**Gap between filled and empty levels and distance to the site's neighbours calculated for point defects in crystals that contain oxygen**

The following table contains calculated values of gap between filled and empty levels and distance to the site's neighbours for 8 point defects in crystals that contain oxygen. The calculations were carried out in the unnamed plane-wave code with r2SCAN.

<table>
<tr><th>crystal</th><th>crystal structure</th><th>defect</th><th>gap between filled and empty levels (eV)</th><th>mean distance to neighbours (Å)</th></tr>
<tr><td>Li2O</td><td>Pnma</td><td>25% P</td><td>0.000</td><td>2.59</td></tr>
<tr><td>MgZn5O6</td><td>Cm</td><td>In-doped, cell of 36 atoms</td><td>0.000</td><td>2.09</td></tr>
<tr><td>MgBi2O6</td><td>P4_2/mnm</td><td>25% As</td><td>0.028</td><td>1.86</td></tr>
<tr><td>YTaO4</td><td>C2/c</td><td>Mo-doped, cell of 24 atoms</td><td>0.691</td><td>1.87</td></tr>
<tr><td>Bi2SeO2</td><td>I4/mmm</td><td>Y-doped, cell of 25 atoms</td><td>1.225</td><td>2.29</td></tr>
<tr><td>MgO</td><td>rock salt</td><td>3.7% Nb</td><td>1.378</td><td>2.22</td></tr>
<tr><td>TiO2</td><td>Pnma</td><td>Hf-doped, cell of 24 atoms</td><td>3.008</td><td>2.06</td></tr>
<tr><td>SrHfO3</td><td>I4/mcm</td><td>Zr-doped, cell of 40 atoms</td><td>4.618</td><td>2.09</td></tr>
</table>

Of all crystals in the table, Li2O with 25% P has the largest distance to the site's neighbours, 2.59 Å, while MgBi2O6 with 25% As has the smallest distance to the site's neighbours, 1.86 Å. From these values, no clear connection between distance to the site's neighbours and gap between filled and empty levels can be drawn.